## Crystals of three elements: formation energy, volume per atom and density

Calculations with PBE in the unnamed plane-wave code provide the formation energy, volume per atom and density of the 11 crystals of three elements gathered in the table below.

```
crystal	structure	formation energy (eV/atom)	volume per atom (Å³)	density (g/cm³)
HfTa3O8	P4/mmm	-2.5301	10.60	11.093
Si3GeSn2	Cm	0.0963	25.61	4.261
ZrTiSe4	P-4m2	-0.9072	22.95	5.488
TaNb2N3	Amm2	-1.1361	10.94	10.340
LiIn2Ag2	R-3m	-0.1351	20.25	7.417
Sn3TeS2	P-3m1	-0.3554	27.41	5.532
K6InAs3	P2_1/m	-0.4076	34.64	2.752
ZrHf3N2	Imma	-1.2051	15.73	11.518
Ti2CdPb	I4/mmm	0.0383	19.81	8.702
CoRuSi4	Pmmn	-0.3878	13.92	5.415
Rb5AuSe3	P-62m	-0.8358	42.75	3.717
```

Among these crystals the volume per atom is largest for Rb5AuSe3, at 42.75 Å³, and smallest for HfTa3O8, at 10.60 Å³. Comparing the volume per atom with the density, one finds that a larger volume per atom goes with a lower density in most of the table.

Compare LiIn2Ag2 and CoRuSi4. Although the volume per atom of LiIn2Ag2 is larger (20.25 Å³ against 13.92 Å³), its density (7.417 g/cm³) is higher than the 5.415 g/cm³ of CoRuSi4. The greater density of LiIn2Ag2 may seem surprising, given that its atoms occupy more room than those of CoRuSi4. The explanation lies wholly in the mean atomic mass, which is 90 u for LiIn2Ag2 and only 45 u for CoRuSi4, and density is simply this mass divided by the volume per atom.